For 6 crystals of four elements, the table gives the band gap and maximum atomic spin moment as calculated with HSE06 in VASP. The geometries used here were relaxed with PBE beforehand. Calculations like these leave open whether all the crystals can be made. Some of them exist only on paper.

```
crystal,structure,band gap (eV),max. spin moment of an atom (μB)
Ba2LiOsO6,Fm-3m,0.000,0.0
SrLiTiH6,F-43m,0.000,0.8
Ba3CaMn4O12,P-3m1,2.175,3.0
Cs2Ni2I3Cl3,Cm,2.832,1.6
LiMnPO4,Pnma,4.788,4.6
CsNiP3O9,R3,6.079,1.8
```

At 4.6 μB, the maximum atomic spin moment of LiMnPO4 is the largest in the table. At 0.0 μB, that of Ba2LiOsO6 is the smallest. In most cases, a crystal with a larger maximum atomic spin moment also has a larger band gap. Compare Ba3CaMn4O12 and Cs2Ni2I3Cl3: the maximum atomic spin moment of Ba3CaMn4O12 is larger (3.0 μB against 1.6 μB), but its band gap is smaller (2.175 eV against 2.832 eV).